The values in the table below are the band gap and ionisation energy of 16 films with (110) faces, calculated with r2SCAN using VASP 6.6.1. The crystal structures themselves had been relaxed beforehand with PBE.

\begin{tabular}{lrrrr}
\hline
crystal & crystal structure & film & band gap (eV) & ionisation energy (eV) \\
\hline
Sn(110) & diamond & 9.4 Å, H-capped & 0.6 & 4.73 \\
Ba2CaMoO6(110) & Fm-3m & 6.0 Å & 2.8 & 4.93 \\
HfGeTe4(110) & Cmc2\_1 & 11.5 Å & 0.6 & 4.93 \\
CsI(110) & – & 10 Å, Cs at the surface & 4.0 & 5.15 \\
SiC(110) & zinc blende & 14.0 Å, H-capped & 2.0 & 5.26 \\
KI(110) & CsCl type & 15.4 Å & 3.7 & 5.27 \\
InP(110) & zinc blende & 10.5 Å & 1.4 & 5.42 \\
ZnTe(110) & zinc blende & 19.7 Å & 1.9 & 5.43 \\
CsK2I3(110) & – & 10 Å, K at the surface & 3.6 & 5.45 \\
GaP(110) & zinc blende & 7.8 Å & 1.6 & 5.63 \\
PtSnSe4(110) & Imma & 10.9 Å & 0.5 & 5.75 \\
AlP(110) & zinc blende & 9.7 Å & 1.4 & 5.99 \\
CsRbClF(110) & P4mm & 12.6 Å & 5.3 & 6.11 \\
BaCl2(110) & fluorite & 15.5 Å & 5.5 & 6.48 \\
TiO2(110) & I4\_1/amd & 6.7 Å & 2.6 & 6.84 \\
GeSnO4(110) & I4\_1md & 9.4 Å & 2.0 & 8.41 \\
\hline
\end{tabular}

Sorting the table by band gap does not bring the ionisation energy into any recognisable order. The ionisation energy ranges from 4.73 eV for Sn(110) up to 8.41 eV for GeSnO4(110). If you separate out the 3 crystals that contain oxygen, their mean ionisation energy is 6.73 eV, against 5.51 eV for the remaining ones.